### Band gap and ionisation energy across a set of films that contain silicon

For 7 films that contain silicon, we collect here the band gap and ionisation energy as calculated with HSE06@PBE using GPAW. Before these calculations, all structures were relaxed with PBE.

```
crystal	crystal structure	film	band gap (eV)	ionisation energy (eV)
HfSiC2(11-20)	P6_3mc	8.3 Å	1.833	4.24
SiC(10-10)	wurtzite	21.4 Å, H-capped	3.423	5.50
TaSi2BiO8(100)	I-4m2	6.9 Å	4.234	7.58
MgSiO3(100)	C2/m	15.6 Å	4.941	7.96
HfSiO4(110)	F-43m	5.8 Å	6.324	9.01
SnSiO4(100)	P-42_1m	4.5 Å	4.312	9.30
SiO2(0001)	P3_121	7.3 Å	5.408	9.83
```

At one end of the range sits HfSiO4(110), with a band gap of 6.324 eV. At the other end is HfSiC2(11-20), with 1.833 eV. The band gap and the ionisation energy tend to rise together, with a larger band gap generally accompanied by a higher ionisation energy. Still, there are departures from the trend, such as MgSiO3(100) and SnSiO4(100). Here MgSiO3(100) has the larger band gap, at 4.941 eV against 4.312 eV, while its ionisation energy is lower, at 7.96 eV against 9.30 eV.